We calculated the entropy at 298 K and bulk modulus of 18 crystals of three elements using PBEsol as implemented in VASP. The table below collects the values. The mean atomic mass in the table was not a result of the calculations. It followed directly from the chemical formula.

```
crystal   structure  mean atomic mass (u)  entropy at 298 K (J/(K·mol of atoms))  bulk modulus (GPa)
MgHg3Te4      P-43m                142.06                                     50                  40
K2AuBi         Cmcm                121.04                                     53                  17
Sc4SN3        Pm-3m                 31.74                                     19                 175
CaCo2Ge2     I4/mmm                 60.64                                     29                 109
ScTaO4         P2/c                 48.32                                     18                 184
TiGaN2       P4/mmm                 36.40                                     19                 239
AlBSb2          R3m                 70.33                                     28                  67
LaYS2        P4/mmm                 72.98                                     32                  95
Ga2AsP        I-42d                 61.34                                     30                  77
ScAsO4     I4_1/amd                 30.65                                     18                 156
Cs2PtC2       P-3m1                 96.98                                     40                  38
Sr3CaF8       Pm-3m                 37.91                                     26                  76
MgHgS2          R3m                 72.25                                     34                  59
Li3ScPd4      Im-3m                 61.43                                     30                  97
Y4BiAs3       Pm-3m                 98.67                                     37                  75
InBP2         P-4m2                 46.89                                     22                 101
LaYSn6        Fm-3m                117.51                                     48                  64
BaSr3Te4      Pm-3m                113.82                                     47                  35
```

Where the entropy at 298 K was higher, the mean atomic mass was usually higher too. One exception was Sc4SN3 compared with ScTaO4. Its entropy at 298 K was higher, at 19 J/(K·mol of atoms) versus 18 J/(K·mol of atoms), but its mean atomic mass, at 31.74 u, was lower than the 48.32 u of ScTaO4. Averaged over the 4 crystals that contain scandium, the entropy at 298 K came to 21 J/(K·mol of atoms). For the others it was 35 J/(K·mol of atoms).